Using VASP 6.6.1 and the PBE method, we computed the elastic constant C12 and maximum zone-centre phonon frequency without LO shift for 13 crystals that contain oxygen, and the table gathers them in one place.

| crystal | structure | C12 (GPa) | max. phonon at Γ, no LO shift (cm⁻¹) |
|---|---|---|---|
| LuBiO3 | P3m1 | 135 | 458.2 |
| Mg2ZnCdO4 | P4/mmm | 108 | 542.9 |
| SrPbO3 | cubic perovskite | 47 | 582.7 |
| AlInO3 | R3m | 142 | 631.1 |
| Zn2In2O5 | P6_3/mmc | 135 | 649.2 |
| Mg2ZrGeO6 | R3 | 127 | 656.9 |
| MgGeO3 | R-3 | 128 | 665.6 |
| AlGaAg2O4 | P-3m1 | 82 | 695.7 |
| Sr2HfTiO6 | P4mm | 102 | 793.3 |
| Sr2Ta2O7 | Fd-3m | 101 | 831.4 |
| LiNbTeO6 | R3 | 17 | 845.2 |
| GeO2 | P3_221 | 20 | 882.4 |
| ScAsO4 | I-4 | -4 | 926.8 |

No crystal here exceeds ScAsO4 in maximum zone-centre phonon frequency without LO shift, which reaches 926.8 cm⁻¹, and none falls below LuBiO3, at 458.2 cm⁻¹. Crystals with a higher elastic constant C12 tend to have a lower maximum zone-centre phonon frequency without LO shift. The tendency does not hold everywhere. Compared with SrPbO3, MgGeO3 has a higher elastic constant C12 (128 GPa against 47 GPa) but a higher maximum zone-centre phonon frequency without LO shift (665.6 cm⁻¹ against 582.7 cm⁻¹).